### Point defects in crystals that contain nitrogen, with computed defect formation energy, outward shift of the neighbours and maximum shift of a host atom

Listed below are the defect formation energy, outward shift of the neighbours and maximum shift of a host atom of 7 point defects in crystals that contain nitrogen. None of the values is taken from experiment: each was calculated with PBEsol, with the unnamed plane-wave code used for the runs.

```
crystal	crystal structure	defect	defect formation energy (eV)	mean outward shift of neighbours (Å)	max. shift of a host atom (Å)
Ta5NbN6	Pm	N vacancy (site 6 of 6), cell of 23 atoms	3.5	-0.01	0.09
AlGaAsN	P3m1	Ga-on-Al antisite, cell of 36 atoms	0.6	0.00	0.03
ScInN2	R-3m	N vacancy, cell of 27 atoms	2.9	0.02	0.12
Zr5HfN6	P2/m	N vacancy (site 2 of 4), cell of 23 atoms	3.4	0.05	0.05
Zr3Ti4N7	C2/m	N vacancy (site 4 of 4), cell of 41 atoms	3.1	0.05	0.10
Zr3HfN4	C2/m	Hf vacancy, cell of 31 atoms	3.0	0.11	0.14
Al2In2P3N	P3m1	In vacancy (next to 3 N and 1 P), cell of 31 atoms	4.4	0.22	0.39
```

At one end of the range lies the In vacancy in Al2In2P3N, whose maximum shift of a host atom of 0.39 Å is the largest in the table. At the other end lies the Ga-on-Al antisite in AlGaAsN, with 0.03 Å. As a rule, though not without exceptions, the outward shift of the neighbours is larger for those crystals whose maximum shift of a host atom is larger. If the N vacancy in ScInN2 is compared with the N vacancy in Zr5HfN6, the tendency is seen to be reversed. The maximum shift of a host atom of the N vacancy in ScInN2 (0.12 Å) is larger than that of the N vacancy in Zr5HfN6 (0.05 Å), whereas its outward shift of the neighbours (0.02 Å) is smaller than that of the N vacancy in Zr5HfN6 (0.05 Å).

The defects are neutral, and their energies are given for atoms exchanged with the pure elements.